## A table of mean nearest-neighbour distance and energy above the bulk for single layers that contain selenium

The mean nearest-neighbour distance and energy above the bulk in this table came from PBE+D3(BJ) calculations run in VASP, one for each of the 8 single layers that contain selenium.

| crystal | mean nearest-neighbour distance (Å) | energy above the bulk (J/m²) |
|---|---|---|
| HfSn3Se8 | 2.7072 | 0.36 |
| Hf2TeSe2S | 2.6349 | 0.40 |
| Sc2Sb2Te5Se | 2.8831 | 0.43 |
| Hf2Te2SeS | 2.6701 | 0.43 |
| TaBiSe4 | 2.6322 | 0.44 |
| Mo3Te2Se3S | 2.5265 | 0.52 |
| HfW2MoSe4S4 | 2.4691 | 0.57 |
| W4Se3S5 | 2.4404 | 0.57 |

There was a rough trend the other way round: a higher energy above the bulk tended to come with a smaller mean nearest-neighbour distance. An exception we marked was Sc2Sb2Te5Se. Its energy above the bulk of 0.43 J/m² was higher than the 0.40 J/m² of Hf2TeSe2S, but its mean nearest-neighbour distance of 2.8831 Å came out larger than the 2.6349 Å of Hf2TeSe2S. For mean nearest-neighbour distance, the range ran from 2.4404 Å for W4Se3S5 up to 2.8831 Å for Sc2Sb2Te5Se.